### Formation energy and mean nearest-neighbour distance of crystals of three elements

The table below lists the formation energy and mean nearest-neighbour distance of 12 crystals of three elements, as calculated with PBEsol in the unnamed code.

<table>
<tr><th>crystal</th><th>structure</th><th>formation energy (eV/atom)</th><th>mean nearest-neighbour distance (Å)</th></tr>
<tr><td>GeSn7Sb4</td><td>P2</td><td>0.03</td><td>2.994</td></tr>
<tr><td>Ga3In5Ir4</td><td>P-43m</td><td>-0.17</td><td>2.651</td></tr>
<tr><td>NiIr2Si6</td><td>I4/mmm</td><td>-0.54</td><td>2.398</td></tr>
<tr><td>Co3Pt4Sn4</td><td>P3m1</td><td>-0.18</td><td>2.579</td></tr>
<tr><td>Li3PO4</td><td>Pnma</td><td>-2.46</td><td>1.690</td></tr>
<tr><td>MnNi2Ge</td><td>Heusler</td><td>-0.23</td><td>2.475</td></tr>
<tr><td>TiNbGe</td><td>P-62m</td><td>-0.62</td><td>2.594</td></tr>
<tr><td>Si5GeSb8</td><td>Pm</td><td>0.37</td><td>2.624</td></tr>
<tr><td>Rb6MnO4</td><td>P6_3mc</td><td>-1.11</td><td>2.415</td></tr>
<tr><td>Ca2TaN3</td><td>C2/m</td><td>-1.36</td><td>2.205</td></tr>
<tr><td>ZrTiN2</td><td>P-6m2</td><td>-1.80</td><td>2.175</td></tr>
<tr><td>Si3Ge4Sn</td><td>R3m</td><td>0.06</td><td>2.421</td></tr>
</table>

The two properties tend to move together: where the formation energy is higher, the mean nearest-neighbour distance is usually larger too. Not every pair fits the tendency. The formation energy of Si3Ge4Sn (0.06 eV/atom) is higher than that of TiNbGe (-0.62 eV/atom), but the mean nearest-neighbour distance of Si3Ge4Sn, 2.421 Å, is smaller than the 2.594 Å found for TiNbGe.

Looking at the formation energy column, Si5GeSb8 stands at the top with 0.37 eV/atom, whereas Li3PO4, at -2.46 eV/atom, has the lowest formation energy of the table. The 5 crystals that contain germanium have a mean formation energy of -0.08 eV/atom, while the remaining crystals average -1.09 eV/atom.